### A table of elastic constant C44, transverse speed of sound and Poisson's ratio for crystals that contain cadmium

We used CP2K with PBE+D3 to calculate the elastic constant C44, transverse speed of sound and Poisson's ratio of 12 crystals that contain cadmium. The table shows what came out. Unlike the other columns, the mean atomic mass is taken from the formula and not from the calculations.

```
crystal             C44 (GPa)  mean atomic mass (u)  transverse speed of sound (km/s)  Poisson's ratio
CdO (rock salt)         43.84                  64.2                               2.4             0.34
CdS (rock salt)         36.69                  72.2                               2.6             0.29
CdSe (rock salt)        28.79                  95.7                               2.2             0.29
CdS (zinc blende)       25.41                  72.2                               1.9             0.37
CdSe (zinc blende)      20.81                  95.7                               1.6             0.37
Li2CdCl4 (spinel)       18.86                  38.3                               1.8             0.37
CdTe (zinc blende)      18.35                 120.0                               1.5             0.36
SrCd (CsCl type)        18.27                 100.0                               1.7             0.24
Cd2Hg2SeS3 (P3m1)       11.42                 100.1                               1.5             0.38
Cd5Hg2TeS6 (R3m)        11.31                  91.7                               1.6             0.38
Cd3TeSeS (P3m1)         10.41                  96.0                               1.5             0.38
CdTe (wurtzite)          9.94                 120.0                               1.4             0.36
```

When we compare the transverse speed of sound with the elastic constant C44, we see that a higher transverse speed of sound usually comes with a higher elastic constant C44. One case that goes against this is Cd5Hg2TeS6 compared with CdTe (zinc blende). With a transverse speed of sound of 1.6 km/s against 1.5 km/s, Cd5Hg2TeS6 has the higher transverse speed of sound, but its elastic constant C44 of 11.31 GPa is lower than the 18.35 GPa of CdTe (zinc blende).